# Band gap and ionisation energy of films that contain boron

Below you'll find 10 films that contain boron with their band gap and ionisation energy. These are calculated values. The method was PBE, run in CP2K.

```
crystal,crystal structure,film,band gap (eV),ionisation energy (eV)
BN(110),zinc blende,3.8 Å,0.48,6.32
In2BN3(110),–,"11 Å, B at the surface",0.22,6.18
BP(110),zinc blende,9.6 Å,0.57,5.66
B2PN(11-20),P3m1,5.8 Å,0.88,5.26
AlGaB2N4(010),–,"10 Å, Ga at the surface",1.58,5.15
In2B2AsP3(11-20),–,"7 Å, As at the surface",0.51,4.76
In2B2P3N(11-20),–,"7 Å, N at the surface",0.81,4.60
CsNa2BO3(100),–,"9 Å, O at the surface",1.64,3.94
ScAlB2N4(010),–,"10 Å, Sc at the surface",1.50,3.45
Cs3Na6B3S2O7(100),–,"9 Å, S at the surface",1.64,3.32
```

BN(110) comes out with the highest ionisation energy, 6.32 eV. At the other end is Cs3Na6B3S2O7(100), with 3.32 eV. Ionisation energy and band gap mostly move in opposite directions. Where the ionisation energy is higher, the band gap is usually smaller.

B2PN(11-20) is one case that doesn't fit. Its ionisation energy of 5.26 eV is higher than the 4.76 eV of In2B2AsP3(11-20). Its band gap of 0.88 eV is larger than the 0.51 eV of In2B2AsP3(11-20). A further case is AlGaB2N4(010) next to In2B2P3N(11-20). The ionisation energy is 5.15 eV for AlGaB2N4(010) and 4.60 eV for In2B2P3N(11-20), which makes it higher for AlGaB2N4(010). The band gap of AlGaB2N4(010), at 1.58 eV, is still larger than that of In2B2P3N(11-20), at 0.81 eV.